Crystals that contain germanium: density and elastic constant C13

Here we look at 18 crystals that contain germanium. Their density and elastic constant C13 were calculated with r2SCAN, using the unnamed code, and are collected in the table.

```
crystal,density (g/cm³),C13 (GPa)
NbGe2 (P6_222),8.155,73
Sc2Zn4FeGe2 (I4/mmm),6.031,71
PdSiGe (I-4m2),6.724,90
Fe6Ge2C (P-62m),8.174,141
GeO2 (P3_221),4.262,25
Si7Ge5 (P3m1),3.661,27
HfGeO4 (I4_1/a),8.443,144
ZnCu2GeSe4 (I-42m),5.539,56
LaNbSiGeO8 (I-4m2),5.206,133
GeO2 (P4_2/mnm),6.223,179
Nb3GeO8 (P4/mmm),6.366,50
ZnCu2GeS4 (I-42m),4.409,68
Pt4GeTe5 (R-3m),11.240,88
MgGeN2 (P3m1),4.350,67
TaWGe (P3m1),14.003,160
SiGeO4 (I-4),2.987,22
GeSnO4 (I4_1/a),6.829,126
ZrGeO4 (I4_1/a),6.017,140
```

The elastic constant C13 ranges from 22 GPa for SiGeO4 up to 179 GPa for GeO2 (P4_2/mnm). As a rule, the density and the elastic constant C13 rise together here, although the rule need not hold for every pair. A case that runs against it is Pt4GeTe5, whose density of 11.240 g/cm³ exceeds the 6.223 g/cm³ of GeO2 (P4_2/mnm), while its elastic constant C13 of 88 GPa is lower than the value for GeO2 (P4_2/mnm), 179 GPa. We see the same departure from the trend for NbGe2 and ZrGeO4. Although NbGe2 has a higher density than ZrGeO4 (8.155 g/cm³ versus 6.017 g/cm³), its elastic constant C13 (73 GPa) is lower than that of ZrGeO4 (140 GPa). An almost equal density does not guarantee a similar elastic constant C13. Sc2Zn4FeGe2 and ZrGeO4 have densities of 6.031 g/cm³ and 6.017 g/cm³, yet elastic constants C13 of 71 GPa and 140 GPa.